For 19 crystals that contain carbon, formation energies were calculated with r2SCAN using GPAW 26.7.0. The results are listed below. The mean atomic mass column is derived from the formula and was not calculated.

| crystal | structure | formation energy (eV/atom) | mean atomic mass (u) |
|---|---|---|---|
| SnPb2C | P3m1 | 0.75 | 136.28 |
| TiCrSiC | R3m | −0.33 | 34.99 |
| Nb4SiCN2 | I4/mmm | −0.46 | 54.97 |
| HfTi2Nb2C2N3 | Imm2 | −1.32 | 52.61 |
| Ta2MoC3 | P-3m1 | −0.45 | 82.31 |
| Cs2PdC2 | P-3m1 | −0.10 | 79.25 |
| Si3SnC4 | Cm | 0.76 | 31.38 |
| La2B3C | Amm2 | 0.17 | 53.71 |
| Si2Ge3C | P3m1 | 0.41 | 47.68 |
| Zr3CN2 | C2/m | −1.70 | 52.28 |
| TaSi3C4 | P3m1 | −0.14 | 39.16 |
| Ti2TaSiC2 | P3m1 | −0.88 | 54.80 |
| TaSi4C5 | P3m1 | −0.15 | 35.33 |
| HfW2Mo3C6 | P3m1 | −0.19 | 75.51 |
| Hf3Nb4C3N4 | Cm | −1.25 | 71.37 |
| MoC | rock salt | 0.11 | 53.98 |
| HfSnCO | R3m | −1.23 | 81.30 |
| TiVW2C2 | Pm | −0.45 | 81.75 |
| TaSi5C6 | P3m1 | −0.19 | 32.79 |

Formation energy is highest for Si3SnC4 (0.76 eV/atom) and lowest for Zr3CN2 (−1.70 eV/atom). Mean atomic mass does not follow formation energy in any clear way across this table. SnPb2C (formation energy 0.75 eV/atom, mean atomic mass 136.28 u) and Si3SnC4 (formation energy 0.76 eV/atom, mean atomic mass 31.38 u) match closely in formation energy but not in mean atomic mass. The 4 crystals that contain nitrogen have a mean formation energy of −1.18 eV/atom. The others average −0.13 eV/atom. Calculations like these say nothing about whether every crystal here can be made, and some are known only on paper.